Numerical results for point defects in crystals that contain calcium: defect formation energy and density of states near the Fermi level

This table contains 12 point defects in crystals that contain calcium. For each, the defect formation energy and density of states near the Fermi level were calculated with r2SCAN in GPAW 26.7.0.

<table>
<tr><th>crystal</th><th>crystal structure</th><th>defect</th><th>defect formation energy (eV)</th><th>DOS within 0.4 eV of the Fermi level (states/eV per atom)</th></tr>
<tr><td>CaPd3O4</td><td>Pm-3n</td><td>Ca vacancy, cell of 31 atoms</td><td>6.76</td><td>0.3</td></tr>
<tr><td>CaRh2B2</td><td>Fddd</td><td>Ca-on-Rh antisite, cell of 30 atoms</td><td>4.69</td><td>0.3</td></tr>
<tr><td>CaSi2</td><td>R-3m</td><td>Si interstitial, cell of 25 atoms</td><td>3.22</td><td>0.2</td></tr>
<tr><td>CaGa2Sb2</td><td>R-3m</td><td>Ca vacancy, cell of 34 atoms</td><td>2.63</td><td>0.1</td></tr>
<tr><td>CaScPt4</td><td>F-43m</td><td>Pt-on-Sc antisite, cell of 24 atoms</td><td>2.37</td><td>0.6</td></tr>
<tr><td>CaPd2As2</td><td>I4/mmm</td><td>As-on-Pd antisite, cell of 25 atoms</td><td>2.19</td><td>0.3</td></tr>
<tr><td>CaAg</td><td>Cmcm</td><td>Ca vacancy, cell of 23 atoms</td><td>1.99</td><td>0.5</td></tr>
<tr><td>CaPdPb</td><td>P-62m</td><td>Ca-on-Pd antisite (next to 6 Ca and 3 Pb), cell of 27 atoms</td><td>1.93</td><td>0.4</td></tr>
<tr><td>SrCa</td><td>P4/mmm</td><td>Sr vacancy, cell of 31 atoms</td><td>1.22</td><td>1.2</td></tr>
<tr><td>CaN2</td><td>I4/mmm</td><td>H interstitial, cell of 25 atoms</td><td>0.84</td><td>0.4</td></tr>
<tr><td>CaCd3</td><td>Cu3Au type</td><td>Cd vacancy, cell of 31 atoms</td><td>0.49</td><td>0.5</td></tr>
<tr><td>SrCa3</td><td>Cu3Au type</td><td>C interstitial, cell of 33 atoms</td><td>0.44</td><td>1.1</td></tr>
</table>

In most cases, a higher density of states near the Fermi level goes with a lower defect formation energy. The tendency does not hold for the Pt-on-Sc antisite in CaScPt4 compared with the H interstitial in CaN2. Although the density of states near the Fermi level of the Pt-on-Sc antisite in CaScPt4 is higher, at 0.6 states/eV per atom against 0.4 states/eV per atom, its defect formation energy of 2.37 eV is higher than the 0.84 eV of the H interstitial in CaN2. The Ca vacancy in CaPd3O4 shows the highest defect formation energy in the table, 6.76 eV. The lowest defect formation energy, 0.44 eV, belongs to the C interstitial in SrCa3. The 3 crystals that contain palladium have a mean defect formation energy of 3.63 eV, the others a mean of 1.99 eV. Defect energies are given for neutral defects, with atoms exchanged with the pure elements.